We ran MS2 in GPAW 26.7.0 on 8 crystals of space group P-43m. What came out is the minimum direct gap and effective electron mass you see in the table. The geometries here were relaxed with PBEsol first. These calculations used them as they were. Don't count the mean atomic mass as a result. It comes from the formula alone.

```
crystal,minimum direct gap (eV),electron mass (mₑ),mean atomic mass (u)
AlB3N4,4.05,0.40,14.4
Na2Cd3Se4,1.34,0.15,77.7
Ga3AlN4,2.51,0.20,36.5
Si3SnC4,1.99,0.51,31.4
AlIn3N4,0.56,0.07,53.4
MgZn3O4,1.35,0.21,35.6
CaZn3O4,1.51,0.24,37.5
Na2Cd3Te4,1.27,0.13,99.3
```

For the effective electron mass, the two ends are Si3SnC4 at 0.51 mₑ and AlIn3N4 at 0.07 mₑ. The effective electron mass and the mean atomic mass mostly pull in opposite directions. The crystals with the larger effective electron mass tend to have the lower mean atomic mass. The trend isn't perfect. Compare Na2Cd3Se4 with AlIn3N4. Effective electron mass: 0.15 mₑ and 0.07 mₑ. Mean atomic mass: 77.7 u and 53.4 u. So Na2Cd3Se4 has the larger effective electron mass, but its mean atomic mass is higher.